### Calculated elastic constant C12, Debye temperature and longitudinal speed of sound for crystals of space group P4/mmm that contain ruthenium

This table covers 20 crystals of space group P4/mmm that contain ruthenium. The columns give elastic constant C12, Debye temperature and longitudinal speed of sound, calculated with PET-OMat-S using UPET.

| crystal | C12 (GPa) | elastic Debye temperature (K) | longitudinal speed of sound (km/s) |
|---|---|---|---|
| TaCo2Ru | 218 | 430.0 | 5.551 |
| TaRu6W | 216 | 425.8 | 5.748 |
| TaNbRu6 | 204 | 413.2 | 5.739 |
| TaAlRu2 | 165 | 421.0 | 5.664 |
| TiGaRu2 | 164 | 424.4 | 5.851 |
| Al3PtRu2 | 161 | 431.6 | 5.748 |
| Ti2TaAlRu4 | 152 | 451.6 | 6.005 |
| Ta2NbRu3 | 146 | 311.2 | 4.957 |
| Al6Co3PtRu2 | 146 | 472.5 | 6.102 |
| Ca2TiRuO6 | 140 | 606.9 | 7.815 |
| HfNbRu4Si4 | 138 | 359.1 | 5.699 |
| RuW | 135 | 379.5 | 5.386 |
| Ni2IrRuSi8 | 129 | 372.9 | 5.896 |
| Al2NiRu | 124 | 530.1 | 6.596 |
| Ba2TaRuO6 | 119 | 461.1 | 5.910 |
| Al4Ni3Ru | 118 | 532.0 | 6.675 |
| NiRuGe2 | 117 | 265.3 | 4.710 |
| Al2CuRu | 116 | 498.2 | 6.309 |
| Al3Rh2Ru | 113 | 518.1 | 6.530 |
| CoRuSi4 | 104 | 402.5 | 6.346 |

The longitudinal speed of sound and the Debye temperature tend to rise together. Ni2IrRuSi8 and TaCo2Ru go against the tendency. The longitudinal speed of sound is higher for Ni2IrRuSi8, at 5.896 km/s against 5.551 km/s. Its Debye temperature is still lower, at 372.9 K against 430.0 K. The mean longitudinal speed of sound is 6.557 km/s among the 3 crystals that contain titanium. It is 5.857 km/s among the others.